I used VASP with LDA to calculate the mean nearest-neighbour distance, density of states near the Fermi level and work function of 7 films that contain tungsten. The table collects the results.

| crystal | crystal structure | film | mean nearest-neighbour distance (Å) | DOS within 0.2 eV of the Fermi level (states/eV per atom) | work function (eV) |
|---|---|---|---|---|---|
| NbW2CN2(11-20) | P-6m2 | 5.8 Å | 2.08 | 0.492 | 4.7 |
| W3Mo2(100) | C2/m | 19.2 Å | 2.64 | 0.672 | 4.6 |
| AlCoW(0001) | P3_112 | 8.5 Å | 2.47 | 0.685 | 4.8 |
| VWMo(001) | – | 13 Å, Mo at the surface | 2.54 | 0.716 | 4.8 |
| NbWMo(010) | Fmm2 | 9.0 Å | 2.69 | 0.731 | 4.8 |
| AgW2(001) | Fmmm | 20.8 Å | 2.67 | 0.732 | 5.9 |
| Al2W(100) | Cmmm | 5.5 Å | 2.66 | 0.800 | 4.6 |

The density of states near the Fermi level of Al2W(100), 0.800 states/eV per atom, is the highest in the table, and that of NbW2CN2(11-20), 0.492 states/eV per atom, is the lowest. Where the mean nearest-neighbour distance is larger, the density of states near the Fermi level tends to be higher too. I note NbWMo(010) and Al2W(100) as one departure from the rule. The mean nearest-neighbour distance of NbWMo(010) (2.69 Å) is larger than that of Al2W(100) (2.66 Å), and still its density of states near the Fermi level, 0.731 states/eV per atom, is lower than 0.800 states/eV per atom.